**A table of maximum gap near the Fermi level, outward shift of the neighbours, maximum shift of a host atom and defect formation energy for selenium vacancies**

Below are the maximum gap near the Fermi level, outward shift of the neighbours, maximum shift of a host atom and defect formation energy of 11 selenium vacancies. Each value comes from a PBE calculation carried out in the unnamed plane-wave code.

```
crystal     crystal structure                                                defect  max. gap near the Fermi level (eV)  mean outward shift of neighbours (Å)  max. shift of a host atom (Å)  defect formation energy (eV)
ZnHg2SeS2                P3m1                          Se vacancy, cell of 23 atoms                                 0.5                                 -0.34                           0.62                          1.26
Cd6TeSe2S3                 Cm            Se vacancy (site 1 of 2), cell of 35 atoms                                 1.0                                 -0.30                           0.68                          2.31
Zn4SeS3                  Amm2                          Se vacancy, cell of 47 atoms                                 1.6                                 -0.20                           0.70                          3.13
Zn5TeSe3S                Imm2            Se vacancy (site 2 of 3), cell of 29 atoms                                 1.3                                 -0.10                           0.77                          3.47
Sc2SeO2                I4/mmm                          Se vacancy, cell of 44 atoms                                 1.3                                 -0.09                           0.54                          2.97
MgZnSe2                  P3m1  Se vacancy (next to 1 Mg and 3 Zn), cell of 35 atoms                                 1.3                                 -0.06                           0.89                          3.62
ZnCd2Se2S               I-4m2                          Se vacancy, cell of 29 atoms                                 1.2                                 -0.06                           0.72                          2.54
Cd3Te2Se                 P3m1                          Se vacancy, cell of 23 atoms                                 0.9                                 -0.03                           0.80                          2.51
Li2Se            antifluorite                          Se vacancy, cell of 47 atoms                                 1.6                                 -0.02                           0.02                          4.51
Tl3AsSe2S                  Cm                          Se vacancy, cell of 27 atoms                                 0.5                                  0.00                           0.66                          1.40
GaAuGeSe4                 I-4                          Se vacancy, cell of 34 atoms                                 0.6                                  0.43                           1.18                          1.23
```

The maximum gap near the Fermi level and the defect formation energy largely go together: a larger maximum gap near the Fermi level usually comes with a higher defect formation energy. Not every pair fits, however. Compared with the Se vacancy in MgZnSe2, the Se vacancy in Zn4SeS3 has the larger maximum gap near the Fermi level, 1.6 eV against 1.3 eV, and still its defect formation energy of 3.13 eV is lower than the 3.62 eV of the Se vacancy in MgZnSe2. Here the defects carry no charge, and the energies refer to exchanging atoms with the pure elements.